Below are the density and refractive index of 8 crystals that contain tantalum, each calculated with r2SCAN using the unnamed code.

| crystal | density (g/cm³) | long-wavelength refractive index |
|---|---|---|
| NaLi2TaSe3S (Cm) | 3.0 | 1.689 |
| Sr3Ta2O8 (R-3m) | 6.1 | 1.826 |
| TaInO4 (P2/c) | 8.2 | 2.120 |
| LiTaO3 (cubic perovskite) | 6.5 | 2.164 |
| LaTaO4 (Cmc2_1) | 7.8 | 2.166 |
| RbTaO3 (cubic perovskite) | 8.0 | 2.270 |
| LaTa3O9 (Pnma) | 8.6 | 2.271 |
| TaHO3 (R-3c) | 8.6 | 2.445 |

On the whole, the refractive index follows the density: a higher density mostly comes with a higher refractive index. I note an exception in TaInO4 and LaTaO4. The density is 8.2 g/cm³ for TaInO4 and 7.8 g/cm³ for LaTaO4, and the refractive index is 2.120 and 2.166, so the refractive index of TaInO4 is lower.